Crystals of the Cu3Au type: net spin moment per atom and mean nearest-neighbour distance

The table lists the net spin moment per atom and mean nearest-neighbour distance of 9 crystals of the Cu3Au type, all calculated with SCAN in VASP.

| crystal | net moment per atom (μB) | mean nearest-neighbour distance (Å) |
|---|---|---|
| NiPt3 | 0.00 | 2.692 |
| VPd3 | 0.32 | 2.726 |
| VPt3 | 0.38 | 2.726 |
| Ni3Pt | 0.70 | 2.540 |
| FePd3 | 1.12 | 2.717 |
| FePt3 | 1.16 | 2.717 |
| FeNi3 | 1.32 | 2.473 |
| MnNi3 | 1.38 | 2.497 |
| FeCo3 | 2.03 | 2.492 |

The table shows a tendency for the mean nearest-neighbour distance to drop as the net spin moment per atom rises. VPt3 and NiPt3 go against this tendency. VPt3 has the larger net spin moment per atom (0.38 μB against 0.00 μB), yet its mean nearest-neighbour distance, 2.726 Å, is larger than that of NiPt3, 2.692 Å. FePt3 and Ni3Pt do not follow the tendency either. FePt3 reaches the larger net spin moment per atom of the two (1.16 μB against 0.70 μB), yet its mean nearest-neighbour distance (2.717 Å) is larger than that of Ni3Pt (2.540 Å).